# Computed mean nearest-neighbour distance and density of states near the Fermi level of crystals of space group I-4m2

Using LDA in the unnamed code, we computed the mean nearest-neighbour distance and density of states near the Fermi level of 10 crystals of space group I-4m2. The table summarizes these results. The calculations do not produce the mean atomic mass. We obtain it from the formula of each crystal.

```json
[
  {"crystal": "GeSn", "mean nearest-neighbour distance (Å)": 2.8120, "DOS within 0.2 eV of the Fermi level (states/eV per atom)": 0.4, "mean atomic mass (u)": 95.7},
  {"crystal": "SrTiNiAs2", "mean nearest-neighbour distance (Å)": 2.5841, "DOS within 0.2 eV of the Fermi level (states/eV per atom)": 0.2, "mean atomic mass (u)": 68.8},
  {"crystal": "SrNiWAs2", "mean nearest-neighbour distance (Å)": 2.5819, "DOS within 0.2 eV of the Fermi level (states/eV per atom)": 0.8, "mean atomic mass (u)": 96.0},
  {"crystal": "SrVNiAs2", "mean nearest-neighbour distance (Å)": 2.5365, "DOS within 0.2 eV of the Fermi level (states/eV per atom)": 0.5, "mean atomic mass (u)": 69.4},
  {"crystal": "Si2Pb3C", "mean nearest-neighbour distance (Å)": 2.4945, "DOS within 0.2 eV of the Fermi level (states/eV per atom)": 0.2, "mean atomic mass (u)": 115.0},
  {"crystal": "CaCoNiSi2", "mean nearest-neighbour distance (Å)": 2.3926, "DOS within 0.2 eV of the Fermi level (states/eV per atom)": 0.7, "mean atomic mass (u)": 42.8},
  {"crystal": "GeSn3C2", "mean nearest-neighbour distance (Å)": 2.2402, "DOS within 0.2 eV of the Fermi level (states/eV per atom)": 0.3, "mean atomic mass (u)": 75.5},
  {"crystal": "Mn2SeO", "mean nearest-neighbour distance (Å)": 2.0984, "DOS within 0.2 eV of the Fermi level (states/eV per atom)": 0.8, "mean atomic mass (u)": 51.2},
  {"crystal": "Si3GeC2", "mean nearest-neighbour distance (Å)": 2.0004, "DOS within 0.2 eV of the Fermi level (states/eV per atom)": 0.2, "mean atomic mass (u)": 30.2},
  {"crystal": "Li2FeNiO4", "mean nearest-neighbour distance (Å)": 1.8921, "DOS within 0.2 eV of the Fermi level (states/eV per atom)": 0.7, "mean atomic mass (u)": 24.1}
]
```

GeSn has the largest mean nearest-neighbour distance in the table, at 2.8120 Å. Li2FeNiO4 has the smallest, at 1.8921 Å. A larger mean nearest-neighbour distance usually goes with a higher mean atomic mass in this set. An exception appears for SrTiNiAs2 and Si2Pb3C. Their mean nearest-neighbour distances are 2.5841 Å and 2.4945 Å, so the mean nearest-neighbour distance of SrTiNiAs2 is larger. Their mean atomic masses are 68.8 u and 115.0 u, so the mean atomic mass of SrTiNiAs2 is lower.